# Surface energy and mean nearest-neighbour distance of films that contain titanium

I calculated the surface energy and mean nearest-neighbour distance of 15 films that contain titanium with SevenNet-l3i5, running SevenNet, and set out the values in the table below.

```
crystal         crystal structure    film  surface energy (J/m²)  mean nearest-neighbour distance (Å)
TiO2(110)                P4_2/mnm  13.0 Å                  0.353                                 1.88
LaTiGe2(001)                 Cmcm   6.2 Å                  1.031                                 2.73
TiPtSi2(100)               Pmn2_1   4.0 Å                  1.156                                 2.49
TiNbN2(11-20)                P3m1   6.4 Å                  1.175                                 1.95
TiS(11-20)                WC type  11.4 Å                  1.347                                 2.46
ZrHfTi2N4(100)             I4/mmm  11.0 Å                  1.420                                 2.15
TiAlCoCu(110)                Pmm2   4.4 Å                  1.490                                 2.37
Ti2O(10-10)             CdI2 type  12.9 Å                  1.508                                 2.09
TiNiO3(0001)                  R-3   4.5 Å                  1.540                                 1.83
TiN(001)                rock salt   8.5 Å                  1.587                                 2.06
TiTaRu2(110)              Heusler   6.6 Å                  1.738                                 2.61
TiTaAl4(010)                 Amm2   5.9 Å                  1.849                                 2.76
TiSiN2(11-20)                R-3m   6.9 Å                  2.174                                 1.93
Ti3CN2(10-10)               P-3m1  10.4 Å                  2.829                                 2.02
Hf3TiC4(11-20)               R-3m   8.0 Å                  3.165                                 2.18
```

For these crystals, surface energy and mean nearest-neighbour distance seem to vary independently of one another. Although the surface energy of TiPtSi2(100) (1.156 J/m²) is close to that of TiNbN2(11-20) (1.175 J/m²), their mean nearest-neighbour distances differ markedly, at 2.49 Å and 1.95 Å.